The table below lists the shear modulus, lattice parameter c and linear thermal expansion coefficient at 300 K of 14 crystals of space group R-3m that contain boron, all calculated with PBEsol in Quantum ESPRESSO.

| crystal | shear modulus (GPa) | c (Å) | linear thermal expansion at 300 K (×10⁻⁶/K) |
|---|---|---|---|
| Y2MgB6 | 136 | 11.3514 | 7.0 |
| Y2HfB6 | 191 | 11.0605 | 5.7 |
| ScZr2B6 | 234 | 10.4929 | 4.9 |
| ZrHf2B6 | 249 | 10.4192 | 4.7 |
| Zr2NbB6 | 235 | 10.2920 | 4.9 |
| Zr2VB6 | 227 | 10.1539 | 5.3 |
| Hf2TiB6 | 254 | 10.1436 | 4.7 |
| Ta2AlB6 | 174 | 10.0716 | 6.8 |
| TiNb2B6 | 243 | 9.7337 | 5.0 |
| TiTa2B6 | 248 | 9.7271 | 5.1 |
| Ti2TaB6 | 261 | 9.6530 | 4.8 |
| TiMo2B6 | 195 | 9.6347 | 5.7 |
| Ti2VB6 | 260 | 9.3544 | 4.9 |
| TiV2B6 | 262 | 9.1456 | 5.2 |

As a rule of thumb, the linear thermal expansion coefficient at 300 K tends to be smaller where the shear modulus is higher. There are exceptions. Not all crystals follow this pattern. The shear modulus is higher for TiV2B6 (262 GPa) than for ScZr2B6 (234 GPa), whereas the linear thermal expansion coefficient at 300 K of TiV2B6 (5.2 ×10⁻⁶/K) is larger than that of ScZr2B6 (4.9 ×10⁻⁶/K).